# Ionisation energy and minimum direct gap across films with (10-10) faces

The table below lists the ionisation energy and minimum direct gap of 21 films with (10-10) faces, calculated with r2SCAN in VASP. The geometries are taken from an earlier relaxation carried out with PBEsol.

\begin{tabular}{lrrrr}
\hline
crystal & crystal structure & film & ionisation energy (eV) & minimum direct gap (eV) \\
\hline
BeO(10-10) & wurtzite & 18.7 Å & 7.43 & 6.6 \\
MgS(10-10) & P6\_3mc & 3.5 Å & 6.39 & 4.2 \\
MgO(10-10) & wurtzite & 11.4 Å & 5.66 & 3.6 \\
MgTe(10-10) & wurtzite & 4.0 Å & 6.06 & 3.5 \\
AlN(10-10) & wurtzite & 8.1 Å & 5.86 & 3.1 \\
SiC(10-10) & P6\_3mc & 10.7 Å, H-capped & 5.20 & 3.0 \\
Rb2LiRhCl6(10-10) & P-3m1 & 17.9 Å & 5.56 & 2.1 \\
LiAgCl2(10-10) & R-3m & 6.5 Å & 6.14 & 1.8 \\
SnO2(10-10) & P3\_121 & 10.6 Å & 8.04 & 1.8 \\
InP(10-10) & wurtzite & 10.8 Å & 5.35 & 1.4 \\
Ga3As2P(10-10) & P6\_3mc & 10.2 Å & 5.15 & 1.3 \\
Sc5AlN6(10-10) & P31m & 5.4 Å & 3.13 & 1.2 \\
KMgSb(10-10) & P6\_3mc & 8.3 Å & 2.65 & 1.1 \\
Pb4SeS3(10-10) & R-3m & 3.6 Å & 4.58 & 1.0 \\
InSb(10-10) & – & 12 Å, Sb at the surface & 4.75 & 0.9 \\
SiGe5C6(10-10) & P31m & 14.3 Å & 4.61 & 0.9 \\
Li6SbAs(10-10) & R-3m & 6.5 Å & 3.39 & 0.8 \\
In3BiSb2(10-10) & – & 12 Å, Bi at the surface & 4.27 & 0.7 \\
InN(10-10) & wurtzite & 9.2 Å & 5.26 & 0.5 \\
HgTe(10-10) & wurtzite & 16.0 Å & 5.01 & 0.4 \\
Ge3Sn(10-10) & P-3m1 & 14.4 Å, H-capped & 4.36 & 0.4 \\
\hline
\end{tabular}

As a rule, though with exceptions, a crystal whose ionisation energy is higher also has a larger minimum direct gap. Not every pair follows it, however. For HgTe(10-10) the ionisation energy is 5.01 eV and for KMgSb(10-10) it is 2.65 eV, so HgTe(10-10) has the higher ionisation energy, but its minimum direct gap of 0.4 eV is smaller than the 1.1 eV found for KMgSb(10-10). The 3 crystals that contain oxygen have a mean minimum direct gap of 4.0 eV, while the remaining ones average 1.6 eV.